**Table of formation energy, volume per atom and density for crystals that contain thorium**

Calculated values of formation energy, volume per atom and density are given for 7 crystals that contain thorium. All calculations were carried out in the unnamed plane-wave code at the r2SCAN+SOC level.

```
crystal  structure  formation energy (eV/atom)  volume per atom (Å³)  density (g/cm³)
ThBi2       P4/nmm                       −0.67                  32.2            11.17
ThSb2       P4/nmm                       −0.93                  29.8             8.82
ThAs2       P4/nmm                       −1.22                  24.2             8.73
ThBrN       P4/nmm                       −2.29                  22.6             8.00
ThP2        P4/nmm                       −1.17                  22.1             7.37
ThGa12       Fm-3m                        0.03                  22.0             6.20
ThSi2       P6/mmm                       −0.63                  20.4             7.83
```

The volumes per atom range from 20.4 Å³ for ThSi2 to 32.2 Å³ for ThBi2. In general, the volume per atom is larger where the density is higher. A counterexample is ThSi2, whose density (7.83 g/cm³) is higher than that of ThP2 (7.37 g/cm³) but whose volume per atom (20.4 Å³) is smaller than the value for ThP2 (22.1 Å³). For the density, the mean atomic mass is divided by the volume per atom. The mass is taken in u, the volume in Å³, and the quotient times 1.6605 gives g/cm³. Descending the group for the exchanged element (ThP2 22.1 Å³, ThAs2 24.2 Å³, ThSb2 29.8 Å³, ThBi2 32.2 Å³), each step raises the volume per atom.